Table of mean nearest-neighbour distance, maximum zone-centre phonon frequency without LO shift and band gap for crystals that contain iodine

We have now calculated the mean nearest-neighbour distance, maximum zone-centre phonon frequency without LO shift and band gap for 10 crystals that contain iodine, using PBEsol in VASP 6.6.1, and the results are collected in the table.

| crystal | mean nearest-neighbour distance (Å) | max. phonon at Γ, no LO shift (cm⁻¹) | band gap (eV) |
|---|---|---|---|
| TaCu3As2I2 (Cmm2) | 2.4486 | 269.77 | 0.419 |
| BaCaAsI (Pmm2) | 2.9548 | 232.62 | 0.519 |
| BaIBr (half-Heusler) | 3.4382 | 94.68 | 3.984 |
| Sr2AsI (R-3m) | 3.1676 | 151.87 | 1.331 |
| Na4I2O (I4/mmm) | 2.5599 | 365.84 | 2.292 |
| BaICl (half-Heusler) | 3.3767 | 108.55 | 4.386 |
| TlAsI4 (Cmmm) | 2.9247 | 177.64 | 0.282 |
| CsMgI3 (P6_3/mmc) | 3.1350 | 272.73 | 3.034 |
| SrAg4Se2I2 (P4/mmm) | 2.7410 | 197.98 | 0.905 |
| BaIF (half-Heusler) | 3.2566 | 125.53 | 4.690 |

As a rough rule here, the higher the maximum zone-centre phonon frequency without LO shift, the smaller the mean nearest-neighbour distance. A case that breaks the pattern is CsMgI3 next to SrAg4Se2I2. Its maximum zone-centre phonon frequency without LO shift is higher, 272.73 cm⁻¹ compared with 197.98 cm⁻¹, and still its mean nearest-neighbour distance is larger, 3.1350 Å compared with 2.7410 Å. Splitting the table, we find a mean maximum zone-centre phonon frequency without LO shift of 140.34 cm⁻¹ for the 4 crystals that contain barium and 239.31 cm⁻¹ for the others.